All values in the table were calculated with PBE+D3(BJ) using VASP 6.6.1. They cover the change in volume per atom and distance to the site's neighbours of 11 indium-doped crystals.

```
crystal     crystal structure                                                              defect  change in volume (%)  mean distance to neighbours (Å)
Mo2SeS3                  C2/m                                          In-doped, cell of 24 atoms                   3.2                            2.592
NbWTe2Se2               P-6m2                                          In-doped, cell of 24 atoms                   2.2                            2.928
GaSe                 P6_3/mmc                                          In-doped, cell of 32 atoms                   1.2                            2.611
NbWTeSe3                 P3m1                                          In-doped, cell of 24 atoms                   1.1                            2.908
SnSe2                  P6_3mc  In-doped, −3% biaxial strain in the (0001) plane, cell of 24 atoms                  -0.1                            2.731
ZrSn2Se5S                P3m1                                          In-doped, cell of 36 atoms                  -0.2                            2.744
BiSb3Te4S2                 Cm                                          In-doped, cell of 30 atoms                  -0.4                            2.625
ZrSnSe4                 P-3m1                                          In-doped, cell of 24 atoms                  -0.6                            2.742
ZrTiSn2S8                P3m1                                          In-doped, cell of 36 atoms                  -0.8                            2.602
SnS2                CdI2 type                                          In-doped, cell of 27 atoms                  -2.1                            2.626
TiPb2S6                 P-3m1                                          In-doped, cell of 36 atoms                  -2.4                            2.611
```

No systematic dependence of the change in volume per atom on the distance to the site's neighbours is apparent. Of all entries, the distance to the site's neighbours is largest for In-doped NbWTe2Se2, at 2.928 Å, and smallest for In-doped Mo2SeS3, at 2.592 Å. The mean distance to the site's neighbours is 2.820 Å for the 3 crystals that contain tellurium and 2.657 Å for all others.